Computed lattice parameter a, density and band gap for crystals of space group Pmmn that contain oxygen

The table below lists the lattice parameter a, density and band gap of 10 crystals of space group Pmmn that contain oxygen, calculated with rev-vdW-DF2 in VASP.

```
crystal,a (Å),density (g/cm³),band gap (eV)
Sn2PbO3,3.9479,7.26,0.6
WTeO6,3.7758,6.93,0.0
Sb2O3,3.3820,5.70,1.2
CrBrO,3.2863,4.71,0.4
TiBrO,3.3647,4.43,0.0
FeClO,3.2559,3.78,0.0
CrClO,3.1878,3.63,0.6
VClO,3.3235,3.50,0.0
TiClO,3.2381,3.41,0.0
AlClO,3.1600,2.91,5.7
```

The highest density in the table belongs to Sn2PbO3, at 7.26 g/cm³, while the lowest is that of AlClO, at 2.91 g/cm³. The density and the lattice parameter a tend to increase together: crystals with a higher density mostly show a larger lattice parameter a. FeClO departs from this tendency: its density is higher than that of VClO (3.78 g/cm³ against 3.50 g/cm³), yet its lattice parameter a is smaller (3.2559 Å against 3.3235 Å). The 5 crystals that contain chlorine have a mean density of 3.45 g/cm³, against 5.81 g/cm³ for the remaining crystals.